## Mean nearest-neighbour distance and density of states near the Fermi level of crystals that contain titanium

The table gives calculated values of the mean nearest-neighbour distance and density of states near the Fermi level for 14 crystals that contain titanium. The calculations were done in the unnamed plane-wave code with rVV10. Unlike the other columns, the mean atomic mass was not calculated in the runs but simply worked out from the formula.

| crystal | structure | mean atomic mass (u) | mean nearest-neighbour distance (Å) | DOS within 0.2 eV of the Fermi level (states/eV per atom) |
|---|---|---|---|---|
| TiSnPb2S6 | Pmm2 | 77 | 2.48 | 0.12 |
| TiS2 | R-3m | 37 | 2.44 | 0.13 |
| Ti2CO2 | I4/mmm | 28 | 2.07 | 0.14 |
| HfTiSe6 | Pm | 88 | 2.59 | 0.22 |
| Ti2VSe2S4 | P3m1 | 48 | 2.45 | 0.32 |
| Ti2NbSe2S4 | P3m1 | 53 | 2.49 | 0.39 |
| TiNbN2 | P4/mmm | 42 | 2.18 | 0.50 |
| TiCdSnTe4 | R3m | 113 | 2.90 | 0.50 |
| TiIrSe4 | P2/m | 93 | 2.56 | 0.53 |
| TiHgSnTe4 | R3m | 125 | 2.90 | 0.54 |
| Ti3GeSnC3 | P3m1 | 46 | 2.16 | 0.58 |
| TiInP2 | P4/mmm | 56 | 2.62 | 0.58 |
| TiSe2 | R3m | 69 | 2.60 | 0.72 |
| TiCu | NiAs type | 56 | 2.49 | 1.62 |

The mean nearest-neighbour distance and the mean atomic mass seem to follow each other: in most cases, a crystal with a larger mean nearest-neighbour distance also has a higher mean atomic mass. TiInP2 and TiIrSe4 go against this tendency. TiInP2 has the larger mean nearest-neighbour distance of the two (2.62 Å against 2.56 Å), but its mean atomic mass (56 u) is lower than that of TiIrSe4 (93 u). Another case that does not fit is the comparison of TiS2 with Ti3GeSnC3. Here TiS2 reaches a larger mean nearest-neighbour distance of 2.44 Å, compared with 2.16 Å for Ti3GeSnC3, and yet its mean atomic mass of 37 u is lower than the 46 u of Ti3GeSnC3. Whether all of these crystals can be made is not something these calculations can show. Some of them exist only on paper.